# Results for films that contain platinum: electron affinity, ionisation energy and minimum direct gap

This table collects calculated values of electron affinity, ionisation energy and minimum direct gap for 14 films that contain platinum. The calculations used r2SCAN as implemented in VASP.

| crystal | crystal structure | film | electron affinity (eV) | ionisation energy (eV) | minimum direct gap (eV) |
|---|---|---|---|---|---|
| Cs2PtBr6(110) | Fm-3m | 15.0 Å | 5.089 | 6.6 | 1.56 |
| K2PtBr6(111) | Fm-3m | 6.1 Å | 4.749 | 6.6 | 1.87 |
| Na2PtH6(110) | Fm-3m | 5.1 Å | 1.791 | 6.4 | 4.70 |
| Rb2PtI6(111) | Fm-3m | 6.4 Å | 4.615 | 5.8 | 1.21 |
| Cs2PtI6(111) | Fm-3m | 13.0 Å | 4.671 | 5.7 | 1.01 |
| PtS(101) | P4_2/mmc | 15.1 Å | 4.974 | 5.6 | 0.69 |
| PtP2(001) | Pa-3 | 5.7 Å | 4.969 | 5.6 | 0.62 |
| PtSnSe(001) | P2_13 | 12.7 Å | 4.631 | 5.2 | 0.69 |
| PtSbAs(001) | P2_13 | 6.2 Å | 4.612 | 5.0 | 0.43 |
| Ti2Pt2SiGe(11-20) | R3m | 8.3 Å | 4.157 | 4.3 | 0.17 |
| YPtSb(110) | half-Heusler | 4.6 Å | 3.246 | 3.5 | 0.23 |
| Rb2PtC2(11-20) | P-3m1 | 8.2 Å | 1.685 | 2.3 | 0.61 |
| Cs2PtC2(11-20) | P-3m1 | 11.5 Å | 0.751 | 1.8 | 1.22 |
| K2PtC2(11-20) | P-3m1 | 5.2 Å | 0.351 | 1.2 | 1.11 |

Crystals with a higher ionisation energy tend to have a larger electron affinity as well. One exception is Na2PtH6(110). Its ionisation energy of 6.4 eV exceeds the 5.2 eV of PtSnSe(001), but its electron affinity (1.791 eV) is smaller than that of PtSnSe(001) (4.631 eV).